The density of states near the Fermi level, maximum atomic spin moment, mean nearest-neighbour distance and work function of films with (0001) faces

I ran PBE calculations in VASP for 10 films with (0001) faces, and the table gives the density of states near the Fermi level, maximum atomic spin moment, mean nearest-neighbour distance and work function that came out of them.

| crystal | crystal structure | film | DOS within 0.2 eV of the Fermi level (states/eV per atom) | max. spin moment of an atom (μB) | mean nearest-neighbour distance (Å) | work function (eV) |
|---|---|---|---|---|---|---|
| Sm(0001) | R-3m | 6.1 Å | 7.375 | 5.7 | 3.67 | 2.89 |
| Tb(0001) | hcp | 5.8 Å | 5.596 | 5.8 | 3.40 | 3.31 |
| Fe3Ni2(0001) | R-3m | 12.3 Å | 1.291 | 3.0 | 2.38 | 3.80 |
| Fe4Co(0001) | R-3m | 8.2 Å | 0.958 | 2.8 | 2.37 | 3.84 |
| Mn3Sn(0001) | P6_3/mmc | 8.6 Å | 1.071 | 3.0 | 2.56 | 4.39 |
| Mg3Ni2O5(0001) | – | 11 Å, Ni at the surface | 0.374 | 1.5 | 2.03 | 4.81 |
| FeCo2(0001) | CdI2 type | 6.2 Å | 1.084 | 2.5 | 2.48 | 4.85 |
| Co(0001) | hcp | 12.1 Å | 0.866 | 1.7 | 2.43 | 4.93 |
| Ni(0001) | hcp | 6.1 Å | 2.139 | 0.7 | 2.47 | 5.08 |
| CoNiRe6(0001) | – | 9 Å, Co at the surface | 0.978 | 0.4 | 2.59 | 5.29 |

As a tendency, the density of states near the Fermi level and the mean nearest-neighbour distance rise together in this table. Compare Fe3Ni2(0001) with CoNiRe6(0001). Although Fe3Ni2(0001) has the higher density of states near the Fermi level, 1.291 states/eV per atom against 0.978 states/eV per atom, its mean nearest-neighbour distance of 2.38 Å is smaller than that of CoNiRe6(0001), 2.59 Å. The density of states near the Fermi level ranges from 0.374 states/eV per atom for Mg3Ni2O5(0001) to 7.375 states/eV per atom for Sm(0001).